## Computed formation energy and Debye temperature across crystals that contain aluminium

For this screening we calculated the formation energy and Debye temperature of 10 crystals that contain aluminium using MACE-MPA-0 as implemented in MACE, and the results are collected in the table.

```
crystal,formation energy (eV/atom),elastic Debye temperature (K)
Al4PN3 (Cm),-1.032,698.49
Al2CoNi (Imm2),-0.625,552.49
Al2CoNi (Heusler),-0.609,541.42
YAlIn2N4 (I4/mmm),-0.506,536.03
Al5CoNi4 (Cmmm),-0.645,521.31
Al4As3P (Pc),-0.520,394.19
Eu2Al3In (R-3m),-0.396,310.20
Al3BSb2As2 (Amm2),-0.042,287.66
AlGaInSb2As (Cm),-0.203,238.68
AlAg6As (Pmm2),0.021,191.79
```

AlAg6As stands out with the highest formation energy in the table (0.021 eV/atom), and Al4PN3 has the lowest formation energy (−1.032 eV/atom). There is a general tendency for a higher formation energy to come with a lower Debye temperature, with some exceptions. Not every crystal fits, though. Al2CoNi (Heusler) has a formation energy of −0.609 eV/atom against −0.645 eV/atom for Al5CoNi4, but its Debye temperature, at 541.42 K, is higher than the 521.31 K of Al5CoNi4. For the 4 entries that contain arsenic, the mean formation energy comes to −0.186 eV/atom, while the remaining crystals average −0.635 eV/atom.